## Computed gap between filled and empty levels, maximum shift of a host atom and outward shift of the neighbours of selected point defects in crystals that contain gallium

The calculations used PBE+D3(BJ) as implemented in GPAW 26.7.0. They were carried out for 7 point defects in crystals that contain gallium. The table gives the resulting gap between filled and empty levels, maximum shift of a host atom and outward shift of the neighbours.

| crystal | crystal structure | defect | gap between filled and empty levels (eV) | max. shift of a host atom (Å) | mean outward shift of neighbours (Å) |
|---|---|---|---|---|---|
| GaInSe2 | P-6m2 | Se-on-Ga antisite, cell of 32 atoms | 0.2 | 0.958 | 0.23 |
| Ga2SeS | P3m1 | S-on-Se antisite (site 1 of 2), cell of 32 atoms | 1.1 | 0.030 | -0.03 |
| Ga4TeSe3 | P3m1 | Se-on-Te antisite, cell of 32 atoms | 0.5 | 0.053 | -0.05 |
| Ga2TeSe | P3m1 | Se-on-Te antisite (site 1 of 2), cell of 32 atoms | 0.3 | 0.058 | -0.06 |
| Ga4Se3S | P3m1 | S-on-Se antisite (site 2 of 3), cell of 32 atoms | 0.9 | 0.034 | -0.03 |
| GaSe | P6_3/mmc | Ga vacancy, cell of 31 atoms | 0.0 | 1.673 | -0.63 |
| GaInS2 | P-6m2 | In vacancy, cell of 31 atoms | 0.0 | 1.344 | -0.78 |

The maximum shift of a host atom and the gap between filled and empty levels tend to move in opposite directions. This holds for most entries. The 3 crystals that contain sulfur have a mean gap between filled and empty levels of 0.7 eV. The others have a mean of 0.2 eV.